Results for crystals of space group P4/nmm that contain oxygen: net spin moment per atom and degree of spin polarisation near the Fermi level

We calculated the net spin moment per atom and degree of spin polarisation near the Fermi level of 6 crystals of space group P4/nmm that contain oxygen with r2SCAN, using VASP 6.6.1, and collected the results in this table. All geometries were relaxed with PBEsol first, and the values here were calculated on those.

| crystal | net moment per atom (μB) | degree of spin polarisation (%) |
|---|---|---|
| CeZnSbO | 0.25 | 97.19 |
| VCuTeO | 0.53 | 63.96 |
| NdFeAsO | 1.25 | 31.18 |
| LaCrAsO | 0.67 | 20.92 |
| CeMnSbO | 1.05 | 7.79 |
| LaCoAsO | 0.14 | 33.31 |

There is a general tendency here: the net spin moment per atom is mostly smaller where the degree of spin polarisation near the Fermi level is higher. Compare CeZnSbO with LaCoAsO. Although the degree of spin polarisation near the Fermi level of CeZnSbO is higher (97.19 % against 33.31 %), its net spin moment per atom is larger, at 0.25 μB against 0.14 μB. CeZnSbO comes out on top for degree of spin polarisation near the Fermi level with 97.19 %, while CeMnSbO sits at the bottom with 7.79 %. The mean degree of spin polarisation near the Fermi level is 28.47 % across the 3 crystals that contain arsenic, compared with 56.31 % across the others.